Table of effective hole mass and formation energy: crystals that contain aluminium

Using CP2K, the effective hole mass and formation energy of 11 crystals that contain aluminium were calculated with LDA. The results are set out in the table below. The mean atomic mass follows from the formula of each crystal and is not among the calculated results.

| crystal | mean atomic mass (u) | hole mass (mₑ) | formation energy (eV/atom) |
|---|---|---|---|
| ScAlN2 (R-3m) | 24.99 | 0.5 | -1.9631 |
| ScAl3Ga2N6 (Cm) | 29.12 | 2.9 | -1.4291 |
| Al3AsP2 (Pmn2_1) | 36.30 | 0.4 | -0.5869 |
| Al4As3P (Cc) | 45.46 | 0.3 | -0.5303 |
| YAlGa2P4 (Pm) | 47.40 | 0.8 | -0.5215 |
| LaAl2BiO6 (P4_2/mcm) | 49.78 | 1.2 | -2.9645 |
| Al2Ga4As3P3 (Cm) | 54.21 | 0.2 | -0.4255 |
| Al3Ga5Te2Se2S4 (P1) | 60.68 | 0.7 | -0.5817 |
| AlGa2SbAs2 (C2) | 73.01 | 0.1 | -0.2966 |
| AlCuI3Br (Cm) | 91.86 | 0.8 | -0.8525 |
| AlGaAg2Te4 (I-4) | 102.86 | 0.2 | -0.2733 |

On the whole, the formation energy is lower where the effective hole mass is larger, though the tendency is not without exceptions. The tendency has exceptions. One is YAlGa2P4, which has a larger effective hole mass than Al3AsP2 (0.8 mₑ against 0.4 mₑ) but a formation energy of -0.5215 eV/atom, higher than the -0.5869 eV/atom of Al3AsP2. If we separate the 4 crystals that contain arsenic from the rest, we find a mean effective hole mass of 0.2 mₑ for them and of 1.0 mₑ for the others. The effective hole mass ranges from 0.1 mₑ for AlGa2SbAs2 to 2.9 mₑ for ScAl3Ga2N6.